For 10 crystals of space group P6_3/mmc, the minimum direct gaps given below were obtained from PBE0@PBE calculations performed in GPAW 26.7.0. The calculations used structures previously relaxed with PBEsol. Mean atomic masses were determined from the formulas and are not computed results.

| crystal | minimum direct gap (eV) | mean atomic mass (u) |
|---|---|---|
| LiO | 5.219 | 11.5 |
| SiO2 | 7.937 | 20.0 |
| AlN | 5.337 | 20.5 |
| Mg4Ga2O7 | 5.064 | 26.8 |
| Li3Sb | 3.119 | 35.6 |
| Sr3ReH7 | 2.656 | 41.5 |
| GaInO3 | 4.094 | 46.5 |
| Na3Sb | 1.607 | 47.7 |
| K3Sb | 1.649 | 59.8 |
| Rb3Sb | 1.423 | 94.5 |

Crystals with a higher mean atomic mass tend to have a smaller minimum direct gap. SiO2 and LiO run counter to this trend. The mean atomic mass is 20.0 u for SiO2 and 11.5 u for LiO, whereas the minimum direct gap is 7.937 eV and 5.219 eV, so that the minimum direct gap of SiO2 is larger despite its higher mean atomic mass. The minimum direct gap does not change monotonically along Li3Sb 3.119 eV, Na3Sb 1.607 eV, K3Sb 1.649 eV, Rb3Sb 1.423 eV, although only one element is replaced by the next one down its group. SiO2 has the largest minimum direct gap in the table (7.937 eV), and Rb3Sb the smallest minimum direct gap (1.423 eV).